### Computed formation energy, mean nearest-neighbour distance and density of crystals that contain yttrium

The following formation energy, mean nearest-neighbour distance and density of 15 crystals that contain yttrium were calculated with MACE at the MACE-MPA-0 level. The mean atomic mass needs no calculation of the crystal and is derived from the formula alone.

```
crystal    structure  mean atomic mass (u)  formation energy (eV/atom)  mean nearest-neighbour distance (Å)  density (g/cm³)
YZr2Hf          P3m1                   112                       0.065                               3.1846            7.499
Y4CdAgHg2       R-3m                   122                      −0.435                               3.1730            7.929
YGeSn           Cmcm                    93                      −0.559                               2.9950            6.452
YZn2Cu       Heusler                    71                      −0.229                               2.8415            6.657
Y2Ni2BiSb        R3m                   104                      −0.791                               2.7530            7.779
LuYInNi2        Amm2                    99                      −0.549                               2.6385            8.183
LaY3N4         Pm-3m                    58                      −1.585                               2.5143            6.028
Y3AlN4          C2/m                    44                      −1.404                               2.3083            5.457
Y2O3        P4_2/mcm                    45                      −3.382                               2.2609            4.565
YCo4B         P6/mmm                    56                      −0.297                               2.2563            7.485
KYSn2O6         Amm2                    46                      −2.186                               2.1572            5.598
Ba2YCu3O6     P4/mmm                    54                      −2.017                               2.0973            5.836
YNbO4         P4/nbm                    41                      −3.252                               1.9919            5.365
YIn2Cu3O6       C2/m                    50                      −1.662                               1.9512            5.601
Y2C2N4O         C2/c                    30                      −1.308                               1.6056            4.008
```

In general, the formation energy is higher where the density is higher. The tendency does not hold for KYSn2O6 and Y2C2N4O. With a higher density (5.598 g/cm³ against 4.008 g/cm³), KYSn2O6 still has a lower formation energy (−2.186 eV/atom against −1.308 eV/atom). Averaged over the 6 crystals that contain oxygen, the formation energy is −2.301 eV/atom, compared with −0.643 eV/atom for the rest.